**The Poisson's ratio, elastic constant C12 and lattice parameter a of crystals of space group Pm-3m that contain carbon**

For 17 crystals of space group Pm-3m that contain carbon, the table gives the Poisson's ratio, elastic constant C12 and lattice parameter a as calculated with PET-OMAD-S. The calculations were run in UPET.

| crystal | Poisson's ratio | C12 (GPa) | a (Å) |
|---|---|---|---|
| HfV3C4 | 0.251 | 135.3 | 4.2651 |
| Y3InC | 0.188 | 34.9 | 4.8651 |
| MgNi3C | 0.322 | 99.5 | 3.7719 |
| Y3SnC | 0.192 | 32.5 | 4.8317 |
| HfNb3CN3 | 0.263 | 111.4 | 4.4240 |
| HfTa3C4 | 0.265 | 118.0 | 4.4749 |
| Ti4CN3 | 0.233 | 126.7 | 4.2225 |
| Sc3SnC | 0.183 | 39.0 | 4.4792 |
| Ta3AlC | 0.375 | 145.5 | 4.2385 |
| Ti3AlC | 0.244 | 68.9 | 4.1401 |
| Y3TlC | 0.180 | 32.5 | 4.8603 |
| Sc3TlC | 0.178 | 42.2 | 4.4986 |
| Ti4C3N | 0.237 | 121.6 | 4.2676 |
| ZrV3C4 | 0.243 | 132.5 | 4.2774 |
| Nb4C3N | 0.280 | 122.7 | 4.4333 |
| YRh3C | 0.328 | 145.7 | 4.1188 |
| NbV3C4 | 0.258 | 149.2 | 4.2209 |

Compare HfTa3C4 and Sc3SnC: the lattice parameter a is nearly equal (4.4749 Å and 4.4792 Å), yet the elastic constant C12 differs clearly (118.0 GPa and 39.0 GPa). As a general tendency, the lattice parameter a and the elastic constant C12 move in opposite directions: crystals whose lattice parameter a is larger usually have a lower elastic constant C12. One exception is HfV3C4 compared with MgNi3C: its lattice parameter a is larger, 4.2651 Å against 3.7719 Å, but its elastic constant C12 of 135.3 GPa is higher than the 99.5 GPa of MgNi3C. The 3 crystals that contain vanadium have a mean elastic constant C12 of 139.0 GPa, against 88.7 GPa for the rest.